The table below lists the band gap and density of 12 crystals of space group Imm2, calculated with r2SCAN in GPAW.

| crystal | band gap (eV) | density (g/cm³) |
|---|---|---|
| NaNO2 | 2.85 | 2.21 |
| CsRbSiI5Br | 0.54 | 4.31 |
| CaGe6N8 | 3.38 | 4.77 |
| ZrSi2GeO8 | 3.44 | 5.07 |
| SrGe6N8 | 3.39 | 5.16 |
| GaB2As3 | 0.78 | 5.34 |
| BaGe6N8 | 3.38 | 5.45 |
| In2B3As5 | 0.31 | 5.66 |
| MgCdHgTe3 | 1.08 | 5.73 |
| NiPdPtSi6 | 0.00 | 6.46 |
| Pd3PtSiGe3 | 0.00 | 10.22 |
| Ta2AsP | 0.00 | 11.70 |

On the whole, the band gap tends to be smaller where the density is higher. This does not hold for BaGe6N8 and CsRbSiI5Br. Although BaGe6N8 has a higher density, 5.45 g/cm³ against 4.31 g/cm³, its band gap of 3.38 eV is larger than the 0.54 eV of CsRbSiI5Br.

Some of these crystals exist only on paper, and calculations like these don't show which of them can actually be made.